The values in this table were calculated, not taken from elsewhere: minimum direct gaps for 10 crystals that contain titanium, from G0W0@PBEsol runs in VASP 6.6.1. I used structures that had been relaxed beforehand with PBE. Unlike the other columns, the mean atomic mass came from the formula alone. These results said nothing about whether each crystal can actually be made. Some of them exist only on paper.

| crystal | structure | mean atomic mass (u) | minimum direct gap (eV) |
|---|---|---|---|
| Ba2HfTiO6 | P4mm | 59.70 | 4.181 |
| SrTiO3 | cubic perovskite | 36.70 | 3.634 |
| Mg2TiGeO6 | R3 | 26.51 | 5.458 |
| HfTi3O8 | P-4m2 | 37.51 | 3.897 |
| BaTiO3 | Amm2 | 46.64 | 4.572 |
| BaTiO3 | P4mm | 46.64 | 3.939 |
| BaSrTi2O6 | P4/mmm | 41.67 | 3.256 |
| Ba2HfTiO6 | Fm-3m | 59.70 | 3.869 |
| CaTiO3 | cubic perovskite | 27.19 | 3.911 |
| TiSnO4 | Pnc2 | 38.43 | 4.243 |

In terms of minimum direct gap, Mg2TiGeO6 was at the top with 5.458 eV and BaSrTi2O6 at the bottom with 3.256 eV. There was no clear trend between the mean atomic mass and the minimum direct gap in this set.